Using tblite 0.8.0 at the GFN1-xTB level, we have calculated the longitudinal speed of sound and mean nearest-neighbour distance of 10 crystals of space group R3m. The results are collected in the table below.

```
crystal     longitudinal speed of sound (km/s)  mean nearest-neighbour distance (Å)
Ga4InAs5                                  4.21                                2.484
AlGa3InP5                                 5.67                                2.428
In5AsP4                                   4.45                                2.586
AlIn4P5                                   4.96                                2.523
AlInP2                                    5.49                                2.434
Al7AsP6                                   6.88                                2.399
B4AsP3                                    9.73                                1.987
Si4Ge5Sn                                  5.31                                2.467
AlGa3SbAs3                                4.26                                2.476
GaInP2                                    5.19                                2.452
```

In5AsP4 shows the largest mean nearest-neighbour distance of the set (2.586 Å). At the other end lies B4AsP3, with 1.987 Å. On the whole, the data show an inverse tendency, with a lower longitudinal speed of sound mostly found alongside a larger mean nearest-neighbour distance. One exception is In5AsP4 relative to Ga4InAs5. The mean nearest-neighbour distance is 2.586 Å for In5AsP4 and 2.484 Å for Ga4InAs5, but the longitudinal speed of sound of In5AsP4, 4.45 km/s, is higher than the 4.21 km/s of Ga4InAs5.